### Density, maximum zone-centre phonon frequency without LO shift and minimum optical phonon frequency in crystals that contain silicon

The following table gives density, maximum zone-centre phonon frequency without LO shift and minimum optical phonon frequency for 10 crystals that contain silicon. Each value is a calculated one. The method is revPBE, and the program is VASP.

| crystal | structure | density (g/cm³) | max. phonon at Γ, no LO shift (cm⁻¹) | min. optical phonon at Γ (cm⁻¹) |
|---|---|---|---|---|
| Pt2Si | I4/mmm | 14.500 | 316 | 126.3 |
| SiGe7 | Amm2 | 4.626 | 358 | 59.9 |
| Si2Ge3Sn | I-4m2 | 4.355 | 370 | 61.6 |
| WSi2 | P6_222 | 9.712 | 409 | 151.3 |
| SiGe | P-3m1 | 3.725 | 460 | 48.6 |
| Si2Ge | P3m1 | 3.265 | 468 | 75.1 |
| Si3Ge | P3m1 | 3.027 | 476 | 88.7 |
| Si5Ge | Imm2 | 2.777 | 488 | 119.0 |
| Si7Ge | P-4m2 | 2.648 | 489 | 103.1 |
| SiC | wurtzite | 3.142 | 809 | 256.6 |

The density and the maximum zone-centre phonon frequency without LO shift tend to move in opposite directions. A higher density usually goes with a lower maximum zone-centre phonon frequency without LO shift. SiC and Si5Ge break the pattern. The density is 3.142 g/cm³ for SiC and 2.777 g/cm³ for Si5Ge. The maximum zone-centre phonon frequency without LO shift is 809 cm⁻¹ for SiC and 488 cm⁻¹ for Si5Ge, so that of SiC is higher. The mean density is 3.489 g/cm³ for the 7 crystals that contain germanium. It is 9.118 g/cm³ for the remaining ones.